### Computed density, volume per atom and formation energy for a set of crystals of space group Pm that contain silicon

We compute the density, volume per atom and formation energy of 9 crystals of space group Pm that contain silicon with r2SCAN, using the unnamed plane-wave code, and collect the results in the table below. The mean atomic mass does not come from the calculations but follows directly from the formula.

```
crystal        mean atomic mass (u)  density (g/cm³)  volume per atom (Å³)  formation energy (eV/atom)
CoNi3Si4                       43.4            6.112                  11.8                      -0.472
Ni3Ru5Si2Ge2                   73.6            9.714                  12.6                      -0.273
Co3Ni5Si3Ge5                   57.4            7.563                  12.6                      -0.288
Ni3PtSi3Ge                     66.0            8.374                  13.1                      -0.457
Ti2NiPdSi4                     46.6            5.512                  14.1                      -0.426
HfTi7Si8                       46.1            5.096                  15.0                      -0.803
TiTaSi2                        71.2            7.834                  15.1                      -0.382
ZrHfW2Si4                      93.7            9.936                  15.7                      -0.380
Si4Ge3SnPb3C5                  70.7            6.514                  18.0                       0.614
```

Of all entries, ZrHfW2Si4 shows the highest density, at 9.936 g/cm³, while HfTi7Si8 shows the lowest density, at 5.096 g/cm³. A higher mean atomic mass mostly goes with a higher density in this set. The trend does not hold for Ti2NiPdSi4 and CoNi3Si4. Although the mean atomic mass of Ti2NiPdSi4 is higher (46.6 u against 43.4 u), its density is lower (5.512 g/cm³ against 6.112 g/cm³). Density is the mean atomic mass divided by the volume per atom. In Ti2NiPdSi4 each atom occupies 14.1 Å³, against 11.8 Å³ in CoNi3Si4, and this more than compensates for the heavier atoms, so Ti2NiPdSi4 is the less dense crystal. The 3 crystals that contain titanium have a mean density of 6.147 g/cm³, and the remaining ones a mean density of 8.036 g/cm³.